## Results for films that contain silicon: surface energy, work function and mean nearest-neighbour distance

For each of 11 films that contain silicon, the workflow calculated the surface energy, work function and mean nearest-neighbour distance with PBE, using VASP. The results are collected in the following table.

| crystal | crystal structure | film | surface energy (J/m²) | work function (eV) | mean nearest-neighbour distance (Å) |
|---|---|---|---|---|---|
| HfPtSi2(010) | Pmn2_1 | 11.5 Å | 1.71 | 3.821 | 2.541 |
| HfCo2Si2(100) | I4/mmm | 5.6 Å | 2.55 | 4.532 | 2.331 |
| Ni2RuSi6(100) | I4/mmm | 7.8 Å | 1.25 | 4.763 | 2.330 |
| MoSiGe(110) | I4mm | 7.0 Å | 1.87 | 4.214 | 2.580 |
| ScNbSi4(010) | Amm2 | 5.5 Å | 1.83 | 4.394 | 2.538 |
| W3Si5Ge(010) | Fmm2 | 6.9 Å | 2.30 | 4.342 | 2.532 |
| NbWSi4(100) | C2/m | 8.0 Å | 2.04 | 4.274 | 2.566 |
| VCoSi(110) | half-Heusler | 11.5 Å | 2.68 | 4.410 | 2.294 |
| Ni2PtSi6(11-20) | P-3m1 | 5.9 Å | 1.14 | 4.916 | 2.336 |
| TiPdSi2(010) | P2_1/m | 7.1 Å | 1.35 | 4.517 | 2.435 |
| Si2C(010) | C2/m | 4.8 Å | 1.44 | 4.644 | 1.741 |

The two properties tend to move in opposite directions: where the mean nearest-neighbour distance is larger, the work function is usually smaller. Not every pair fits the tendency. The mean nearest-neighbour distance of Ni2PtSi6(11-20) (2.336 Å) is larger than that of VCoSi(110) (2.294 Å), but the work function of Ni2PtSi6(11-20), 4.916 eV, is larger than the 4.410 eV found for VCoSi(110). Looking at the mean nearest-neighbour distance column, MoSiGe(110) stands at the top with 2.580 Å, whereas Si2C(010), at 1.741 Å, has the smallest mean nearest-neighbour distance of the table.